The table lists the band gaps of 11 crystals of space group R-3c, calculated with HSE06 in VASP. The geometries were taken from an earlier relaxation with PBEsol. The mean atomic mass follows directly from the formula of each crystal and is not a calculated result.

```
crystal	mean atomic mass (u)	band gap (eV)
Mn2Te3	98.54	0.00
NiBr3	74.60	0.00
In5Cl9	63.80	3.63
FeSe3C	60.95	0.00
LaFeO3	48.55	3.45
LaCrO3	47.78	4.48
LaScO3	46.37	5.84
InF3	42.95	6.38
Mn2S3	41.21	0.00
AlGaO3	28.94	4.83
ScBO3	20.75	6.37
```

A larger band gap mostly goes with a lower mean atomic mass. An exception is seen for In5Cl9 and Mn2S3: In5Cl9 has the larger band gap of the two (3.63 eV against 0.00 eV), yet its mean atomic mass is higher (63.80 u against 41.21 u). Likewise, the tendency is not followed by InF3 and AlGaO3. A larger band gap is found for InF3 than for AlGaO3 (6.38 eV and 4.83 eV, respectively), while the mean atomic mass of InF3, at 42.95 u, is higher than that of AlGaO3, at 28.94 u.